**Calculated band gap, volume per atom and density of crystals of space group Cmcm that contain copper**

Listed below are the band gap, volume per atom and density of 11 crystals of space group Cmcm that contain copper. All values were obtained from PBE calculations in CP2K.

| crystal | band gap (eV) | volume per atom (Å³) | density (g/cm³) |
|---|---|---|---|
| ZrCu | 0.00 | 17.70 | 7.26 |
| ZrCuAgS3 | 0.53 | 18.84 | 5.27 |
| CsCu2I3 | 1.81 | 39.66 | 4.47 |
| HfTiCu2Ge2 | 0.00 | 15.73 | 8.78 |
| ZrTlCuS3 | 0.63 | 22.24 | 5.67 |
| LiZrCuS3 | 0.50 | 18.43 | 3.87 |
| CsCu2Br3 | 1.47 | 33.10 | 4.18 |
| CsCu2Cl3 | 1.61 | 29.12 | 3.48 |
| KZrCuS3 | 0.63 | 22.13 | 3.63 |
| SrCuO2 | 0.00 | 15.07 | 5.05 |
| Al6Cu2Ru | 0.00 | 16.64 | 4.33 |

The band gap tends to increase with the volume per atom: crystals whose volume per atom is larger mostly have a larger band gap. An exception is CsCu2Br3: its volume per atom is larger than that of CsCu2Cl3 (33.10 Å³ against 29.12 Å³), yet its band gap is smaller (1.47 eV against 1.61 eV). The band gap in the series CsCu2Cl3 1.61 eV, CsCu2Br3 1.47 eV, CsCu2I3 1.81 eV, where only one element changes down its group, shows no monotonic trend. Averaged over the 3 crystals that contain caesium, the band gap is 1.63 eV, while the other crystals give a mean of 0.29 eV. Band gaps from PBE are commonly lower than experimental values.